# Crystals of two elements: band gaps

The band gaps shown for these 7 crystals of two elements come from HSEsol calculations run in VASP 6.6.1. Structural relaxation preceded these calculations and used r2SCAN. The mean atomic mass is not a calculated result but follows from the formula.

| crystal | structure | mean atomic mass (u) | band gap (eV) |
|---|---|---|---|
| TaRh | P4/mmm | 141.9 | 0.0 |
| CdTe | zinc blende | 120.0 | 1.3 |
| CdTe | wurtzite | 120.0 | 1.4 |
| IrP3 | Im-3 | 71.3 | 0.7 |
| WN2 | P-6m2 | 70.6 | 1.6 |
| CeO2 | fluorite | 57.4 | 3.5 |
| Mg2Ge | Pnma | 40.4 | 0.0 |

Across these crystals, the band gap gives no clear guide to the mean atomic mass.